## Films that contain silicon: ionisation energy and minimum direct gap

The ionisation energy and minimum direct gap below were calculated for 12 films that contain silicon with HSE06, using VASP 6.6.1. Before these calculations, each structure was relaxed with PBE.

| crystal | crystal structure | film | ionisation energy (eV) | minimum direct gap (eV) |
|---|---|---|---|---|
| Zn2Si2BiAsP2(11-20) | – | 8 Å, Bi at the surface | 4.21 | 0.4 |
| SiSn(100) | Pmma | 10.5 Å, H-capped | 4.84 | 1.6 |
| Si3Sn(11-20) | R3m | 10.2 Å, H-capped | 4.98 | 1.6 |
| HfSiO4(110) | F-43m | 8.8 Å | 6.74 | 1.8 |
| SiGeSn(010) | Cm | 8.4 Å, H-capped | 5.02 | 1.8 |
| SiGe3Sn2(010) | Cm | 8.5 Å, H-capped | 5.00 | 1.9 |
| Si2Sn3O10(001) | – | 8 Å, Si at the surface | 8.99 | 2.1 |
| Si4SO7(010) | – | 9 Å, S at the surface | 6.77 | 2.2 |
| SiGe2(100) | Pmn2_1 | 6.0 Å, H-capped | 5.15 | 2.3 |
| Si4GeSn(010) | Imm2 | 4.0 Å, H-capped | 5.24 | 2.3 |
| SiGe(11-20) | P-3m1 | 7.9 Å, H-capped | 5.16 | 2.4 |
| SiGeO4(010) | Cmmm | 12.4 Å | 9.00 | 3.8 |

Crystals with a higher ionisation energy mostly have a larger minimum direct gap as well. Si2Sn3O10(001) and SiGe(11-20) break the pattern. The ionisation energy of Si2Sn3O10(001) is higher (8.99 eV against 5.16 eV), but its minimum direct gap is smaller (2.1 eV against 2.4 eV). With almost equal ionisation energies, 8.99 eV and 9.00 eV, Si2Sn3O10(001) and SiGeO4(010) still differ clearly in minimum direct gap: 2.1 eV against 3.8 eV. The ionisation energy is highest for SiGeO4(010), at 9.00 eV, and lowest for Zn2Si2BiAsP2(11-20), at 4.21 eV.